**Density and volume per atom across crystals of four elements**

Here we have 12 crystals of four elements, and for each one the table lists the density and volume per atom, all calculated with PBEsol in VASP 6.6.1.

| crystal | structure | density (g/cm³) | volume per atom (Å³) |
|---|---|---|---|
| Al4In2As5P | P3m1 | 5.3 | 19.3 |
| Li2NbSbO6 | R-3 | 5.1 | 10.5 |
| Ba2MgReO6 | Fm-3m | 7.4 | 13.0 |
| Ti2PdPtSi4 | Pm | 7.0 | 15.2 |
| BaZrAl2O6 | P2_1/m | 4.5 | 13.9 |
| TiTa2Nb5C4 | P3m1 | 9.4 | 13.6 |
| Al3Ga3In2N8 | Pm | 5.5 | 12.0 |
| SrMnSbF | P4/nmm | 5.7 | 20.7 |
| Sc2Hf4FeSb2 | Amm2 | 10.1 | 20.2 |
| Mn3GaFe3P | P-4m2 | 8.0 | 11.2 |
| AlB4AsP4 | Imm2 | 3.3 | 13.4 |
| KNaVF6 | F-43m | 2.7 | 15.4 |

Here the density doesn't say much about the volume per atom, and the two don't line up in any clear way. Divide the mean atomic mass by the volume per atom and you have the density. In u and Å³, a factor of 1.6605 turns that into g/cm³.

Split the table into the 3 crystals that contain oxygen and the others, and the mean volume per atom is 12.5 Å³ for the first group and 15.7 Å³ for the second. Nothing in the table has a volume per atom above that of SrMnSbF, 20.7 Å³, or below that of Li2NbSbO6, 10.5 Å³.